Density of states near the Fermi level and substitution energy of boron-doped crystals

Below are density of states near the Fermi level and substitution energy for 12 boron-doped crystals. The values come from PBEsol calculations run in VASP 6.6.1.

```
crystal      crystal structure                                                               defect  DOS within 0.4 eV of the Fermi level (states/eV per atom)  substitution energy (eV)
Si4Ge3Sn4C5                 Pm                                            B-doped, cell of 32 atoms                                                       0.12                      -1.0
Si5Sn                    P-3m1                                            B-doped, cell of 36 atoms                                                       0.09                       0.1
Nb2C                 CdI2 type    B-doped, −1% biaxial strain in the (0001) plane, cell of 27 atoms                                                       0.51                       0.8
ZrTiCN                    P4mm                                            B-doped, cell of 32 atoms                                                       0.25                       0.8
WC                     WC type  B-doped, −1.5% biaxial strain in the (0001) plane, cell of 36 atoms                                                       0.20                       0.9
HfTiCN                     R3m                                            B-doped, cell of 28 atoms                                                       0.28                       1.0
Hf4C3N                    R-3m                                            B-doped, cell of 32 atoms                                                       0.16                       1.2
VSi3C4                    P3m1                                            B-doped, cell of 32 atoms                                                       0.27                       1.3
NiSe2                     Pa-3                                            B-doped, cell of 24 atoms                                                       0.57                       2.2
ZrHfCN                     R3m                                            B-doped, cell of 32 atoms                                                       0.22                       2.5
Zr3CN2                  I4/mmm                                            B-doped, cell of 30 atoms                                                       0.25                       2.8
TaNbN2                     P-6                                            B-doped, cell of 36 atoms                                                       0.13                       2.9
```

Here the density of states near the Fermi level varies without a clear connection to the substitution energy. Split the table into the 3 crystals that contain silicon and the rest. The mean substitution energy is 0.1 eV in the first group and 1.7 eV in the second.

The defects are neutral. Their energies refer to atoms exchanged with the pure elements.